Computed minimum direct gap and electronic permittivity across crystals of two elements

All 6 crystals of two elements in the table were run with r2SCAN+D3(BJ)-ATM in the unnamed code, and the columns give minimum direct gap and electronic permittivity. For the structures themselves, a prior relaxation with r2SCAN was used.

\begin{tabular}{lrrr}
\hline
crystal & structure & minimum direct gap (eV) & electronic relative permittivity \\
\hline
ZrO2 & P2\_1/c & 4.193 & 4.86 \\
Sc2S3 & C2/m & 1.657 & 7.15 \\
SiO2 & C222\_1 & 6.331 & 2.15 \\
Ga2O3 & C2/m & 3.053 & 3.77 \\
GeSe2 & I-42d & 2.237 & 6.52 \\
Ga2O3 & R-3c & 3.807 & 4.01 \\
\hline
\end{tabular}

Of all entries, SiO2 shows the largest minimum direct gap, 6.331 eV, and Sc2S3 the smallest, 1.657 eV. Crystals with a larger minimum direct gap mostly have a lower electronic permittivity, though not in every case. Against the tendency, ZrO2 and Ga2O3 (C2/m) stand the other way round in electronic permittivity: ZrO2 has the larger minimum direct gap (4.193 eV vs. 3.053 eV), but an electronic permittivity of 4.86, which is higher than 3.77.